Results for crystals that contain selenium: maximum zone-centre phonon frequency without LO shift, density and mean nearest-neighbour distance

The table lists the maximum zone-centre phonon frequency without LO shift, density and mean nearest-neighbour distance of 9 crystals that contain selenium, calculated with PBE+D3(BJ) in VASP.

```
crystal      structure  max. phonon at Γ, no LO shift (cm⁻¹)  density (g/cm³)  mean nearest-neighbour distance (Å)
Sc2TeSe2           R3m                                278.99              5.1                                 2.73
SnSeS             C2/m                                301.29              5.3                                 2.63
In4TeSe2S           Pm                                271.94              5.3                                 2.64
Ga3InTe2Se2       P3m1                                281.79              5.4                                 2.58
Sb4Te5Se          P2/m                                174.41              6.5                                 3.00
ZrHfSe4          P-3m1                                258.69              6.7                                 2.68
NbTeSe           P-3m1                                266.88              7.1                                 2.66
ReSeS            P-6m2                                343.11              9.2                                 2.47
WTeSe            P-6m2                                292.55              9.8                                 2.63
```

Of all entries, ReSeS has the highest maximum zone-centre phonon frequency without LO shift (343.11 cm⁻¹). The lowest belongs to Sb4Te5Se (174.41 cm⁻¹). As a rule, the maximum zone-centre phonon frequency without LO shift is lower for the crystals whose mean nearest-neighbour distance is larger. The tendency does not hold for Sc2TeSe2 and NbTeSe. Although Sc2TeSe2 has the larger mean nearest-neighbour distance, 2.73 Å against 2.66 Å, its maximum zone-centre phonon frequency without LO shift of 278.99 cm⁻¹ is higher than the 266.88 cm⁻¹ of NbTeSe. Mean maximum zone-centre phonon frequency without LO shift: 305.45 cm⁻¹ for the 3 crystals that contain sulfur, 258.88 cm⁻¹ for the rest.